## Exercise: density of states near the Fermi level and work function for films that contain aluminium

Below are 15 films that contain aluminium. For each one the density of states near the Fermi level and work function were calculated with r2SCAN+rVV10, using VASP. The atomic positions and cells had already been relaxed with PBE.

| crystal | crystal structure | film | DOS within 0.2 eV of the Fermi level (states/eV per atom) | work function (eV) |
|---|---|---|---|---|
| TiAl2(010) | – | 12 Å, Al at the surface | 0.443 | 4.39 |
| Zr2Al3Ir3(100) | – | 8 Å, Ir at the surface | 0.647 | 4.21 |
| Al5Mo(10-10) | P6_322 | 8.5 Å | 0.486 | 4.21 |
| HfAl3(100) | I4/mmm | 4.0 Å | 0.490 | 4.06 |
| Al5Bi2Sb3(100) | – | 14 Å, Bi at the surface | 0.404 | 4.11 |
| Al3Ni(11-20) | R-3m | 5.7 Å | 0.520 | 4.40 |
| AlMo3(010) | Immm | 4.4 Å | 1.086 | 4.83 |
| ZrAl3(100) | – | 8 Å, Al at the surface | 0.620 | 4.31 |
| Al4RuMo(100) | Cmmm | 9.1 Å | 0.816 | 4.46 |
| Ti2Al3Ir(010) | – | 12 Å, Ir at the surface | 0.697 | 4.26 |
| TiAlAs(010) | Fdd2 | 11.1 Å | 0.620 | 3.89 |
| TiAl3Ni2(10-10) | P-3m1 | 9.7 Å | 0.690 | 4.20 |
| Al2Cu(001) | C2/m | 18.0 Å | 0.329 | 4.24 |
| Al2Ni7S6(10-11) | – | 12 Å, Al at the surface | 0.510 | 5.32 |
| AlPt(001) | P2_13 | 9.8 Å | 0.280 | 4.60 |

Is the work function related to the density of states near the Fermi level here? The table shows no clear link.